# Computed values of maximum atomic spin moment and work function, films with (110) faces

Here you find 8 films with (110) faces, each with its maximum atomic spin moment and work function. These numbers come from PBE calculations run in VASP 6.6.1. For the geometry, we used structures that had already been relaxed with PBEsol.

```
crystal        crystal structure                    film  max. spin moment of an atom (μB)  work function (eV)
CoNiPt2(110)                Pmmm                   8.6 Å                             1.961               5.266
FePt(110)                 P4/mmm                   9.5 Å                             3.073               4.907
Fe(110)                      bcc                  17.7 Å                             2.488               4.806
AlFeCoNi(110)               P4mm                   8.1 Å                             2.861               4.674
MnZn(110)              CsCl type                   6.2 Å                             3.370               4.665
CoRu2Sn(110)             Heusler                   6.5 Å                             1.781               4.555
MnPtAs(110)         half-Heusler                   8.4 Å                             3.905               4.498
TiAu(110)                      –  7 Å, Au at the surface                             0.747               4.043
```

For these crystals, the work function and the maximum atomic spin moment appear to be unrelated. If you take only the 3 crystals that contain platinum, the mean work function is 4.890 eV, compared with 4.549 eV for the rest.